For 8 crystals of space group Cmmm that contain oxygen, the minimum optical phonon frequency and lattice parameter c given here were obtained from PBEsol calculations carried out with CP2K.

```
crystal  min. optical phonon at Γ (cm⁻¹)  c (Å)
Ta2O5                                 21   3.84
Sr2I2O                               -32   3.72
Ca3CdO4                              108   3.39
SnSiO4                               133   3.00
TiGeO4                                99   2.92
TiWO4                                 67   2.84
AlWO4                                183   2.83
TiCO4                               -742   2.60
```

No evident connection between the lattice parameter c and the minimum optical phonon frequency emerges from these data. At one end of the range stands AlWO4, whose minimum optical phonon frequency of 183 cm⁻¹ is the highest in the table, and at the other end TiCO4, with -742 cm⁻¹.

In the phonon table, negative frequencies stand for imaginary modes, and their presence means that the structure is not stable in the form given here.